**Computed values of formation energy and band gap on the k-point mesh for crystals that contain scandium**

The following table gives the calculated formation energy and band gap on the k-point mesh of 15 crystals that contain scandium. The calculations were carried out with PBE+U in VASP. Zero stands for any gap under 0.1 eV. The column of mean atomic masses is derived from the formulae and does not depend on the calculations.

```
crystal             mean atomic mass (u)  formation energy (eV/atom)  gap on the k-point mesh (eV)
ScMnAl2O6 (Pc)                      25.0                       -3.12                          0.67
Na2ScCoF7 (C2/m)                    25.7                       -3.31                          3.43
ScV2CrO8 (C2/m)                     27.2                       -2.70                          2.73
KScNiF6 (Imma)                      28.5                       -3.37                          5.30
Sc3Mn2FeO9 (P-1)                    29.6                       -2.86                          1.32
ScV4Cu3O12 (C2/m)                   31.6                       -2.13                          0.00
ScCoNiO4 (Pmc2_1)                   32.4                       -2.10                          0.32
CsScFe2F10 (Pmma)                   34.3                       -3.16                          3.31
ScCoAgF6 (P321)                     36.2                       -2.92                          2.79
Sr4Sc2Co2O9 (Fmmm)                  41.3                       -2.91                          2.59
Lu3ScV4O16 (C222)                   42.9                       -3.17                          2.87
Ba2Sc2CoO6 (Fmmm)                   47.2                       -3.09                          0.22
Ba4Sc2Ni2O9 (Fmmm)                  53.0                       -2.79                          2.06
Ba3ScVO6 (C2/c)                     54.9                       -3.15                          1.71
Ba3ScCoO6 (R-3c)                    55.6                       -2.88                          2.65
```

The band gap on the k-point mesh and the formation energy are broadly related in the opposite sense, a larger band gap on the k-point mesh usually going with a lower formation energy. Comparison of ScV2CrO8 with ScMnAl2O6 shows a departure from this pattern. The band gap on the k-point mesh of ScV2CrO8 is larger (2.73 eV compared with 0.67 eV), whereas its formation energy is higher (-2.70 eV/atom compared with -3.12 eV/atom). The 11 crystals that contain oxygen have a mean band gap on the k-point mesh of 1.56 eV, while the mean for the remaining crystals is 3.71 eV. The values of the band gap on the k-point mesh extend from 0.00 eV, obtained for ScV4Cu3O12, up to 5.30 eV, obtained for KScNiF6.